### Crystals that contain phosphorus: band gap and effective hole mass

Below are 9 crystals that contain phosphorus with their band gap and effective hole mass. All values are calculated: optB88-vdW, run in SIESTA 5.4.2.

```
crystal         structure  band gap (eV)  hole mass (mₑ)
La2ZnP2Te           P-6m2          1.149           0.490
BP            zinc blende          1.466           0.294
AlGa2P3            P6_3mc          1.379           0.267
GaAlP2              P-4m2          1.585           0.270
Mg3SiGe2P3N3         P31m          1.440           0.358
NaPO3                 R3m          2.538           1.984
Al2GaInP4              Pm          1.470           0.347
Mg3Si2GeP3N3         P31m          1.584           0.404
Sn2Pb4P2O13          Imm2          0.726           0.937
```

NaPO3 has the largest band gap in the table, 2.538 eV. Sn2Pb4P2O13 has the smallest, 0.726 eV. I find no clear relation between the effective hole mass and the band gap in this table.